The table below lists the lattice parameter a and density of 13 crystals of space group P4mm that contain phosphorus, calculated with r2SCAN in GPAW. The mean atomic mass is derived from the formula alone and is included for reference.

| crystal | a (Å) | mean atomic mass (u) | density (g/cm³) |
|---|---|---|---|
| Ca2LaPC | 4.615 | 52 | 3.4 |
| KIn2PC | 4.297 | 62 | 4.1 |
| BaSn2AsP | 5.156 | 96 | 4.7 |
| BaCd2AsP | 4.504 | 94 | 5.2 |
| YMg2PC | 4.129 | 36 | 3.3 |
| Ru4AsP | 3.808 | 85 | 9.9 |
| Ca2LaGeP | 4.865 | 65 | 3.2 |
| Ru4BiP | 3.868 | 107 | 11.2 |
| YCd2PC | 4.178 | 71 | 5.9 |
| Ba2VPN4 | 3.984 | 52 | 5.6 |
| Ca2LaSiP | 4.865 | 56 | 2.8 |
| Sr2Pd4SbAs2P | 4.402 | 90 | 7.4 |
| BaCa2AsP | 5.031 | 65 | 2.9 |

BaSn2AsP tops the table for lattice parameter a with 5.156 Å, while Ru4AsP comes last with 3.808 Å. On the whole, the density tends to fall as the lattice parameter a rises.

BaCd2AsP and YMg2PC go against this tendency. BaCd2AsP has the larger lattice parameter a (4.504 Å against 4.129 Å), yet its density is higher (5.2 g/cm³ against 3.3 g/cm³). The 4 crystals that contain calcium have a mean lattice parameter a of 4.844 Å, compared with 4.258 Å for the rest.